The table below lists the maximum gap near the Fermi level, distance to the site's neighbours and substitution energy of 8 antimony-doped crystals that contain sulfur, all calculated with rev-vdW-DF2 in VASP.

| crystal | crystal structure | defect | max. gap near the Fermi level (eV) | mean distance to neighbours (Å) | substitution energy (eV) |
|---|---|---|---|---|---|
| Ge4SnTe4S | R3m | Sb-doped, cell of 30 atoms | 0.5 | 2.91 | 0.726 |
| W2Te3S | P3m1 | Sb-doped, cell of 24 atoms | 0.2 | 2.75 | 2.082 |
| WSeS | P-6m2 | Sb-doped, cell of 24 atoms | 0.8 | 2.75 | 2.647 |
| SiSn2S4 | P2_1/c | Sb-doped, cell of 28 atoms | 1.1 | 2.70 | 1.425 |
| Al8Se7S | Pm | Sb-doped, cell of 32 atoms | 0.8 | 2.65 | 2.660 |
| Mo2Se3S | P3m1 | Sb-doped, cell of 24 atoms | 0.5 | 2.77 | 1.827 |
| W2Te2SeS | P3m1 | Sb-doped, cell of 24 atoms | 0.5 | 2.79 | 0.949 |
| Ga2SeS | R3m | Sb-doped, cell of 28 atoms | 0.5 | 2.62 | 1.970 |

As a rule, the distance to the site's neighbours falls as the substitution energy rises in this table. The tendency has exceptions, among them Sb-doped WSeS and Sb-doped Ga2SeS. Although the substitution energy of Sb-doped WSeS is higher, at 2.647 eV against 1.970 eV, its distance to the site's neighbours is larger: 2.75 Å against 2.62 Å. For distance to the site's neighbours, the 3 crystals that contain tellurium average 2.82 Å, against 2.70 Å for the others. Sb-doped Ge4SnTe4S tops the list for distance to the site's neighbours with 2.91 Å, while Sb-doped Ga2SeS comes last with 2.62 Å. In these figures, the defects carry no charge, and atoms are exchanged with the pure elements.